**Crystals of three elements: bulk modulus, shear modulus and density**

We calculate the bulk modulus, shear modulus and density of 9 crystals of three elements with PET-OMat-S in UPET, and the following table reports the results.

```
crystal	structure	bulk modulus (GPa)	shear modulus (GPa)	density (g/cm³)
ZrTi2N3	Cmcm	250.04	134.7	6.0
GaAlN2	Pmn2_1	180.06	117.9	4.6
Ti2NbPt	Heusler	166.74	62.5	9.9
VMnSi2	P2_1	166.73	101.0	5.4
AlIn2N3	I-4m2	139.36	69.3	5.9
InNiCu2	P4/mmm	129.87	45.0	9.1
ScNbSi4	F222	129.04	90.1	4.5
Si5GeSn2	R3m	64.39	40.3	3.8
Au4N3Cl3	C2	40.79	20.5	7.8
```

We find no clear connection between the shear modulus and the density of these crystals. Among these crystals, Ti2NbPt has the highest density, 9.9 g/cm³, and Si5GeSn2 the lowest, 3.8 g/cm³. If we separate the 3 crystals that contain silicon from the rest, their mean density is 4.6 g/cm³, against 7.2 g/cm³ for the remainder.